# Band gaps for a set of crystals that contain magnesium

We calculated the band gaps of 12 crystals that contain magnesium with PBE0@PBE. The runs were done in GPAW 26.7.0. The table shows the results. The crystal structures were relaxed beforehand with a different method, PBE. Mean atomic mass is fixed by the formula. It is not an output of the calculations.

| crystal | mean atomic mass (u) | band gap (eV) |
|---|---|---|
| Mg2Zn2TeS3 (Amm2) | 50.39 | 2.6 |
| MgZn3TeS3 (Amm2) | 55.53 | 2.7 |
| MgZn2CdO4 (P3m1) | 41.43 | 2.8 |
| Mg3Zn2CdSe3S3 (Cm) | 54.10 | 3.3 |
| Mg3Cd3SeS5 (P31m) | 54.12 | 3.3 |
| MgZn5O6 (P3m1) | 37.27 | 3.4 |
| MgZn5O6 (P31m) | 37.27 | 3.6 |
| MgZnIn4O8 (F-43m) | 48.35 | 3.7 |
| MgZn3O4 (Cm) | 35.56 | 3.8 |
| MgZnO2 (R3m) | 30.42 | 4.1 |
| MgZnO2 (R-3m) | 30.42 | 4.9 |
| BaSrCaMgSi2O8 (P3m1) | 33.82 | 7.2 |

The band gap ranges from 2.6 eV for Mg2Zn2TeS3 to 7.2 eV for BaSrCaMgSi2O8. Crystals with a larger band gap mostly have a lower mean atomic mass. One exception is Mg3Cd3SeS5. It has a larger band gap than Mg2Zn2TeS3 (3.3 eV against 2.6 eV), but a higher mean atomic mass (54.12 u against 50.39 u). The mean band gap is 3.0 eV for the crystals that contain sulfur. There are 4 of them. The mean for all other crystals is 4.2 eV.